The following table contains calculated values of the Poisson's ratio, density and Young's modulus for 18 crystals of the Cu3Au type. The calculations were performed in VASP with PBEsol.

```
crystal  Poisson's ratio  density (g/cm³)  Young's modulus (GPa)
Mg3Pd             0.2980             4.14                   81.3
MgZr3             0.2806             5.73                  114.1
La3Y              0.2382             6.29                   50.6
AlIn3             0.4417             6.55                   17.1
La3Sn             0.2633             7.33                   68.8
Zn3Sn             0.4419             7.50                   23.8
SrAg3             0.4102             7.74                   28.6
Zn3Ni             0.3397             8.48                  130.9
Mn3Ge             0.3575             8.50                  185.3
FeCu3             0.3961             8.90                  102.1
LuGa3             0.2599             8.96                  113.0
CoNi3             0.2914             9.39                  285.4
NiTc3             0.2976            11.23                  378.9
Rh3Ru             0.2456            12.65                  473.0
Co3Ir             0.2232            13.72                  376.9
AuRh3             0.3307            14.64                  261.2
TaHg3             0.3394            16.73                  128.6
ThPt3             0.3747            18.58                  151.8
```

Of the crystals in the table, ThPt3 has the highest density, at 18.58 g/cm³, and Mg3Pd has the lowest, at 4.14 g/cm³. A tendency is apparent: where the density is higher, the Young's modulus is usually higher as well. This does not hold for SrAg3 and MgZr3. The density is 7.74 g/cm³ for SrAg3 and 5.73 g/cm³ for MgZr3, whereas the Young's modulus is 28.6 GPa for SrAg3 and 114.1 GPa for MgZr3, so that the Young's modulus of SrAg3 is lower.